UPET 0.3.1 was used with PET-OMat-S for all entries. The table holds distance to the site's neighbours and change in volume per atom. It covers 9 point defects in crystals that contain nitrogen.

| crystal | crystal structure | defect | mean distance to neighbours (Å) | change in volume (%) |
|---|---|---|---|---|
| YAl2N3 | Cmc2_1 | 25% Zn | 2.05 | 2.76 |
| Ga5In3N8 | P3m1 | 11.1% Zn | 2.03 | -1.18 |
| AlN | zinc blende | P-doped, cell of 54 atoms | 2.18 | 2.84 |
| Al5GaN6 | R3 | 4.17% C | 1.92 | 0.95 |
| Ge3N4 | I-43d | C-doped, cell of 28 atoms | 1.91 | 0.97 |
| TaN | WC type | 5.56% Nb | 2.25 | 0.07 |
| ZrN | rock salt | 6.25% C | 2.28 | 0.49 |
| Hf3Si3N8 | R3 | O-doped, cell of 28 atoms | 1.91 | 0.75 |
| Si3N4 | P6_3/m | 4.17% Pb | 2.07 | 2.63 |

Sort the crystals by distance to the site's neighbours. The change in volume per atom then shows no clear order. Consider the crystals that contain aluminium. There are 3 of them. On average their change in volume per atom is 2.18 %, against 0.62 % for the others.